Point defects in crystals that contain gallium: outward shift of the neighbours, maximum shift of a host atom and maximum gap near the Fermi level

Listed here are 12 point defects in crystals that contain gallium with their outward shift of the neighbours, maximum shift of a host atom and maximum gap near the Fermi level. All values were calculated with PBEsol in GPAW.

| crystal | crystal structure | defect | mean outward shift of neighbours (Å) | max. shift of a host atom (Å) | max. gap near the Fermi level (eV) |
|---|---|---|---|---|---|
| AlGaF6 | P4/mmm | Al vacancy, cell of 31 atoms | 0.01 | 0.06 | 5.0 |
| AgGaS2 | I-42d | Ga vacancy, cell of 31 atoms | -0.11 | 0.24 | 0.9 |
| Ga2AsP | R3m | As-on-P antisite, cell of 28 atoms | 0.06 | 0.06 | 0.9 |
| ScAl2GaSe6 | R3 | Ga-on-Al antisite (site 1 of 2), cell of 40 atoms | 0.03 | 0.05 | 0.6 |
| Ga3AlAs4 | Pm | Al vacancy (site 2 of 2), cell of 31 atoms | -0.23 | 0.28 | 0.5 |
| BaGa4Se7 | Pc | Se vacancy (site 4 of 7), cell of 23 atoms | -0.23 | 0.65 | 0.6 |
| GaInAs2 | R3m | As vacancy (next to 3 Ga and 1 In), cell of 27 atoms | -0.18 | 1.04 | 0.3 |
| GaCuTe2 | I-42d | Cu vacancy, cell of 31 atoms | -0.15 | 0.15 | 0.5 |
| Al2GaAs3 | Imm2 | As vacancy (next to 2 Al and 2 Ga), cell of 29 atoms | -0.27 | 0.35 | 0.5 |
| GaAlAs2 | Cm | As vacancy (site 1 of 8), cell of 31 atoms | -0.19 | 0.55 | 0.2 |
| AlGa2As3 | Imm2 | Ga-on-As antisite (next to 1 Al and 3 Ga), cell of 30 atoms | -0.01 | 0.05 | 0.5 |
| Ga2SeS | – | S-on-Se antisite, sheet, cell of 32 atoms | -0.03 | 0.04 | 2.2 |

There is a tendency for the maximum shift of a host atom to be smaller where the outward shift of the neighbours is larger. One case against the tendency: the As-on-P antisite in Ga2AsP, with a larger outward shift of the neighbours than the S-on-Se antisite in Ga2SeS (0.06 Å against -0.03 Å), has a maximum shift of a host atom of 0.06 Å, which is larger than the 0.04 Å of the S-on-Se antisite in Ga2SeS.